Vanadium-doped crystals and their calculated substitution energy and density of states near the Fermi level

Each of the 9 vanadium-doped crystals in the table was calculated with r2SCAN in VASP, and the rows give the resulting substitution energy and density of states near the Fermi level.

```
crystal,crystal structure,defect,substitution energy (eV),DOS within 0.4 eV of the Fermi level (states/eV per atom)
Pd,fcc,"V-doped, cell of 27 atoms",-1.78,1.460
WSi4C5,R3m,"V-doped, cell of 40 atoms",-1.26,0.205
TiMoC2,R-3m,"V-doped, cell of 28 atoms",-1.04,0.342
W2B,I4/mcm,"V-doped, cell of 24 atoms",-0.83,0.500
Al,I4/mmm,"V-doped, cell of 36 atoms",-0.61,0.398
NbIr,P4/mmm,"V-doped, cell of 32 atoms",0.08,0.795
HfTiC,Cmmm,"V-doped, cell of 24 atoms",0.37,0.525
Ti4Nb3Al9,P4/mmm,"V-doped, cell of 32 atoms",0.67,0.600
TiAl2,I4_1/amd,"V-doped, cell of 24 atoms",0.75,0.458
```

The substitution energy spans from −1.78 eV for V-doped Pd to 0.75 eV for V-doped TiAl2. Sorting by substitution energy does not put the density of states near the Fermi level values into any recognisable order. Splitting the table into the 4 crystals that contain titanium and the rest gives mean substitution energy values of 0.19 eV and −0.88 eV.